Below are 7 crystals of space group P-4m2 that contain oxygen, each with its lattice parameter a and minimum direct gap as calculated with vdW-DF-cx in SIESTA.

| crystal | a (Å) | minimum direct gap (eV) |
|---|---|---|
| ZrTiO4 | 3.4948 | 2.42 |
| ZrSnO4 | 3.6062 | 1.63 |
| HfTi3O8 | 3.4312 | 2.33 |
| HfSn3O8 | 3.6011 | 0.99 |
| Zr3HfO8 | 3.5944 | 4.01 |
| ZrGeO4 | 3.4690 | 0.80 |
| ZrHfO4 | 3.5880 | 4.25 |

HfTi3O8 marks the lower end of the lattice parameter a values with 3.4312 Å, and ZrSnO4 the upper end with 3.6062 Å. Across these crystals, knowing the minimum direct gap tells little about the lattice parameter a.